Results for films that contain titanium: work function and density of states near the Fermi level

r2SCAN calculations in the unnamed plane-wave code gave the work function and density of states near the Fermi level listed here for 7 films that contain titanium. Relaxation of the structures had been done with PBEsol, ahead of the calculations listed here.

```
crystal	crystal structure	film	work function (eV)	DOS within 0.2 eV of the Fermi level (states/eV per atom)
Ti2CoCuSb2(11-20)	R3m	4.2 Å	4.336	1.448
TiAu(110)	Pmma	3.6 Å	3.958	0.788
TiGaNi(10-10)	P-62m	11.6 Å	4.313	0.756
Ti3SeS2(010)	Cm	8.2 Å	3.655	0.633
HfTiN(100)	Cmmm	13.9 Å	3.622	0.518
ZrTi4N5(100)	C2/m	8.8 Å	3.836	0.395
ZrTi3CrN5(110)	I4mm	6.4 Å	2.732	0.327
```

- On the whole, a larger work function went with a higher density of states near the Fermi level in this table.
- Against this tendency, TiGaNi(10-10) had a larger work function than TiAu(110) (4.313 eV and 3.958 eV) but a lower density of states near the Fermi level (0.756 states/eV per atom and 0.788 states/eV per atom).
- At the top of the range in density of states near the Fermi level stood Ti2CoCuSb2(11-20) with 1.448 states/eV per atom, and at the bottom ZrTi3CrN5(110) with 0.327 states/eV per atom.
- The 3 crystals that contain nitrogen had a mean density of states near the Fermi level of 0.413 states/eV per atom, the others one of 0.906 states/eV per atom.